## Table of mean nearest-neighbour distance and density for crystals that contain tin

Calculated mean nearest-neighbour distance and density (method MACE-MPA-0, code MACE 0.3.16) are tabulated for 11 crystals that contain tin.

\begin{tabular}{lrrr}
\hline
crystal & structure & mean nearest-neighbour distance (Å) & density (g/cm³) \\
\hline
Ge2SnSe3 & P4/mmm & 2.8407 & 5.70 \\
LiCuSn2 & P-3m1 & 2.6931 & 6.00 \\
Sn3Te2S & P-3m1 & 3.0761 & 5.93 \\
Sr3Zr2SnO9 & Cmmm & 2.2196 & 5.42 \\
CuAg2Sn3 & P6\_3/mmc & 2.7489 & 7.82 \\
NiCuPdSn & F-43m & 2.6694 & 9.85 \\
Hf2TiSnPb4O12 & Imm2 & 2.0972 & 9.05 \\
MnCoSn4 & I422 & 2.7758 & 8.34 \\
MgZnSn4O10 & Amm2 & 2.0327 & 5.58 \\
Zr2HfSnO8 & Amm2 & 2.0675 & 7.21 \\
La3Rh3Sn2Sb & Amm2 & 2.9243 & 8.60 \\
\hline
\end{tabular}

Density and mean nearest-neighbour distance show no consistent trend with respect to each other here. NiCuPdSn marks the upper end of the density range with 9.85 g/cm³, and Sr3Zr2SnO9 the lower end with 5.42 g/cm³.